For 7 crystals that contain sulfur I have put together the formation energy, band gap on the k-point mesh, net spin moment per atom and volume per atom below. None of these numbers are measured. They come from PBE+U calculations run in VASP 6.6.1. Zero stands for any gap under 0.1 eV.

| crystal | structure | formation energy (eV/atom) | gap on the k-point mesh (eV) | net moment per atom (μB) | volume per atom (Å³) |
|---|---|---|---|---|---|
| VSO3F | P2_1/c | -2.216 | 1.8 | 0.3 | 13.2 |
| CsVS2O6 | Cc | -2.029 | 1.8 | 0.2 | 17.6 |
| RbGdSiS4 | P2_1 | -1.714 | 2.7 | 1.0 | 27.0 |
| Sr2CrSO6 | I4/m | -2.276 | 1.5 | 0.4 | 11.6 |
| Mn2S3O9 | P6_3/m | -1.768 | 0.6 | 0.6 | 15.6 |
| NaMnS2O8 | P321 | -1.943 | 0.0 | 0.3 | 13.7 |
| EuBi2S4 | Pnma | -1.155 | 1.3 | 1.0 | 26.5 |

There is a tendency for a larger net spin moment per atom to go with a higher formation energy. It is a tendency, not a strict rule. Compare Sr2CrSO6 with CsVS2O6: the net spin moment per atom is 0.4 μB for Sr2CrSO6 and 0.2 μB for CsVS2O6, so Sr2CrSO6 has the larger net spin moment per atom. Even so, its formation energy of -2.276 eV/atom is lower than the -2.029 eV/atom of CsVS2O6.